The table lists the longitudinal speed of sound and band gap of 9 crystals that contain tin, calculated with PBE in GPAW.

\begin{tabular}{lrr}
\hline
crystal & longitudinal speed of sound (km/s) & band gap (eV) \\
\hline
SnSiO4 (C222\_1) & 3.282 & 2.99 \\
SnSiO4 (F-43m) & 7.263 & 2.81 \\
TiSnO4 (Cmmm) & 7.666 & 1.67 \\
GeSnO4 (I-4m2) & 6.475 & 1.08 \\
Zr3TiNi4Sn4 (P-43m) & 5.383 & 0.48 \\
Si3Sn (P-4m2) & 6.136 & 0.25 \\
Fe3SnC (Pm-3m) & 6.933 & 0.00 \\
MgSnS2 (P4/mmm) & 5.158 & 0.00 \\
MgSnTe2 (P4/mmm) & 3.723 & 0.00 \\
\hline
\end{tabular}

Of all entries, TiSnO4 reaches the highest longitudinal speed of sound (7.666 km/s), while SnSiO4 (C222_1) shows the lowest (3.282 km/s). Sorting by longitudinal speed of sound leaves the band gap without a recognizable pattern. Measured band gaps are usually larger than those from PBE.